Below are calculated electron affinity, mean nearest-neighbour distance and band gap for 9 sheets that contain chlorine. The method throughout is PBE, and the code is GPAW.

```
crystal     electron affinity (eV)  mean nearest-neighbour distance (Å)  band gap (eV)
CaMgCl4                       2.71                                2.576          5.505
Mg2Br3Cl                      2.55                                2.627          4.844
Mg2ZnCl6                      3.22                                2.503          4.749
TiCdBrCl5                     5.74                                2.418          1.815
CaZnCl4                       3.84                                2.544          4.098
LuYCl6                        3.17                                2.615          5.168
PbBrCl                        4.26                                2.980          2.861
In2ICl                        2.82                                3.011          1.985
TiCdBr3Cl3                    5.63                                2.463          1.705
```

Of all the entries, TiCdBrCl5 has the largest electron affinity, at 5.74 eV, and Mg2Br3Cl has the smallest, at 2.55 eV. Crystals with a larger band gap tend to have a smaller electron affinity, though this is a tendency and not a strict rule. An exception to watch for is Mg2ZnCl6. Its band gap of 4.749 eV is above the 1.985 eV of In2ICl, and still its electron affinity (3.22 eV) is larger than that of In2ICl (2.82 eV).